For this screening we calculated the Sommerfeld coefficient, quasiparticle mass enhancement, maximum instantaneous d-shell moment and maximum lasting d-shell moment of 8 crystals of four elements using PBEsol+DMFT as implemented in w2dynamics, and the results are collected in the table. Structural relaxation was done in a separate step with r2SCAN, ahead of these calculations. The DMFT results are for the paramagnetic state at 600 K. Not every crystal here is known to be makeable. Calculations of this kind can't settle that, and some exist only on paper.

| crystal | structure | Sommerfeld coefficient γ (mJ/(K²·mol of atoms)) | mass enhancement | max. instantaneous moment of a d shell (μB) | max. lasting moment of a d shell (μB) |
|---|---|---|---|---|---|
| Ta2NbVN4 | Pmm2 | 0.14 | 1.1 | 1.68 | 0.08 |
| VW2CN2 | Amm2 | 0.98 | 1.1 | 1.71 | 0.10 |
| LaYTi2O6 | P4/mmm | 1.32 | 1.3 | 1.31 | 0.18 |
| In2NiAgAu | P3m1 | 1.46 | 1.3 | 0.98 | 0.12 |
| Ti2NbWSi4 | Pmm2 | 1.46 | 1.1 | 1.72 | 0.12 |
| Zr3Ti3SiGe2 | P-62m | 1.51 | 1.1 | 1.63 | 0.14 |
| Zr2V2C3N | R-3m | 1.73 | 1.3 | 1.79 | 0.33 |
| Ba2LiRuO6 | Fm-3m | 2.01 | 1.2 | 1.74 | 0.43 |

As a rule, though not without exceptions, a crystal with a larger Sommerfeld coefficient in this table also has a larger maximum lasting d-shell moment. An exception to this trend shows up with In2NiAgAu and LaYTi2O6. Although In2NiAgAu has the larger Sommerfeld coefficient of the two (1.46 mJ/(K²·mol of atoms) against 1.32 mJ/(K²·mol of atoms)), its maximum lasting d-shell moment is smaller, at 0.12 μB against 0.18 μB.